For this exercise I calculated the transverse speed of sound and bulk modulus of 10 crystals of space group Cm with SevenNet-0, running SevenNet, and collected the results in the table below. The mean atomic mass in the table is not a result of the calculations. It follows from the formula alone.

```
crystal        transverse speed of sound (km/s)  mean atomic mass (u)  bulk modulus (GPa)
CoNi2RuSi8                                  1.6                    42                 148
Cd3Pb3Te3SeS2                               1.4                   124                  44
In2Se2S                                     1.5                    84                  16
Ga2Se2S                                     1.8                    66                  24
Al2Se2S                                     2.4                    49                  27
MnCoB                                       3.3                    42                 208
Al2CuPt                                     1.7                    78                 136
Y3Al3In2N8                                  2.9                    43                 122
Hf3VO8                                      2.5                    60                 148
YScAlInN4                                   4.0                    41                 184
```

Crystals with a higher bulk modulus mostly have a lower mean atomic mass. Not every pair fits. The mean atomic mass of Al2CuPt is higher than that of Al2Se2S (78 u against 49 u), although the bulk modulus of Al2CuPt is higher (136 GPa against 27 GPa). Cd3Pb3Te3SeS2 and Ga2Se2S likewise go against the trend. I get 44 GPa and 24 GPa for the bulk modulus of Cd3Pb3Te3SeS2 and Ga2Se2S, so Cd3Pb3Te3SeS2 has the higher bulk modulus. Its mean atomic mass, however, is higher: 124 u for Cd3Pb3Te3SeS2 and 66 u for Ga2Se2S. The bulk modulus ranges from 16 GPa for In2Se2S up to 208 GPa for MnCoB.